The following table gathers 10 crystals that contain boron. For each of them, the c-axis product of resistivity and mean free path and elastic constant C12 were obtained by calculation with PBEsol in VASP 6.6.1.

| crystal | structure | c-axis product of resistivity and mean free path (×10⁻¹⁶ Ω m²) | C12 (GPa) |
|---|---|---|---|
| TiNbB | P3m1 | 24.82 | 80.7 |
| LaNi2B2C | I4/mmm | 18.84 | 124.0 |
| Nb2B | CdI2 type | 14.22 | 133.4 |
| YAg2B2C | I4/mmm | 16.77 | 141.1 |
| WMoB | P3m1 | 7.59 | 152.1 |
| ZrVB2 | P4/mmm | 9.10 | 171.1 |
| ZrHfB2 | P4/mmm | 7.16 | 177.0 |
| ZrTaB2 | P4/mmm | 9.64 | 189.9 |
| TiTaB2 | P4/mmm | 9.01 | 205.7 |
| Ni2B | I4/mcm | 5.93 | 232.2 |

A higher elastic constant C12 mostly goes together with a smaller c-axis product of resistivity and mean free path in this table, although some crystals depart from this. One departure from the rule is found in ZrTaB2, whose elastic constant C12 of 189.9 GPa is higher than the 152.1 GPa of WMoB, while its c-axis product of resistivity and mean free path of 9.64 ×10⁻¹⁶ Ω m² is larger than the 7.59 ×10⁻¹⁶ Ω m² of WMoB. The comparison of TiTaB2 with ZrHfB2 likewise runs against the trend. The elastic constant C12 of TiTaB2 is higher (205.7 GPa versus 177.0 GPa), but its c-axis product of resistivity and mean free path of 9.01 ×10⁻¹⁶ Ω m² is larger than the 7.16 ×10⁻¹⁶ Ω m² of ZrHfB2. Of all the crystals in the table, TiNbB has the largest c-axis product of resistivity and mean free path, 24.82 ×10⁻¹⁶ Ω m², and Ni2B the smallest, 5.93 ×10⁻¹⁶ Ω m².